What follows are 8 crystals that contain zirconium with their minimum optical phonon frequency, Young's modulus, volume per atom and elastic constant C11. Every value comes from our own PET-MAD-S 1.6+D3(BJ) calculations in UPET.

| crystal | structure | min. optical phonon at Γ (cm⁻¹) | Young's modulus (GPa) | volume per atom (Å³) | C11 (GPa) |
|---|---|---|---|---|---|
| LiZrAlPd | F-43m | 176 | 157 | 15.64 | 169.38 |
| ZrO2 | P4_2/nmc | 85 | 204 | 11.19 | 377.29 |
| ZrSiC2 | P6_3mc | 82 | 186 | 13.31 | 268.41 |
| ZrSn3Se8 | P-3m1 | 58 | 49 | 26.02 | 102.51 |
| Zr4SeS7 | P3m1 | 20 | 62 | 23.05 | 136.28 |
| Zr3TiSe4S4 | P3m1 | 18 | 59 | 23.11 | 122.37 |
| ZrSn4Se2S8 | P3m1 | 15 | 57 | 23.47 | 126.56 |
| Zr3Si3N8 | P-6 | -225 | 102 | 13.34 | 141.16 |

- Of all the entries, ZrSn3Se8 has the largest volume per atom, at 26.02 Å³, and ZrO2 has the smallest, at 11.19 Å³.
- Crystals with a larger volume per atom tend to have a lower Young's modulus, though this is a tendency and not a strict rule.
- Take LiZrAlPd (volume per atom 15.64 Å³, Young's modulus 157 GPa) and Zr3Si3N8 (volume per atom 13.34 Å³, Young's modulus 102 GPa). The first has the larger volume per atom, but its Young's modulus is higher, which goes against the trend.
- Averaged over the 4 crystals that contain selenium, the volume per atom is 23.91 Å³, compared with 13.37 Å³ for the remaining ones.

For those new to these tables: negative frequencies are how imaginary modes are written here. Any such mode tells us the structure is not stable as built.